Crystals of space group P4/nmm that contain oxygen compared by lattice parameter a and density

Using VASP 6.6.1 with r2SCAN+D3(BJ), lattice parameter a and density were calculated for 11 crystals of space group P4/nmm that contain oxygen. The table gives the results.

```
crystal    a (Å)  density (g/cm³)
BaO        4.650            6.388
Bi2Te2O    4.197            8.159
Bi2Se2O    4.039            8.241
PbO        3.985            9.351
Bi2S2O     3.947            7.638
BiClO      3.883            7.793
ZnSnO2     3.848            6.178
Ca2FeClO3  3.825            3.676
Cd2FeClO3  3.820            6.278
SnO        3.801            6.492
LiHO       3.475            1.619
```

Crystals with a larger lattice parameter a mostly have a higher density as well, though not in every case. BaO and PbO go against this: BaO has the larger lattice parameter a (4.650 Å against 3.985 Å), yet its density is lower, 6.388 g/cm³ against 9.351 g/cm³. Between LiHO (3.475 Å) and BaO (4.650 Å) lies the whole spread of lattice parameter a in this table.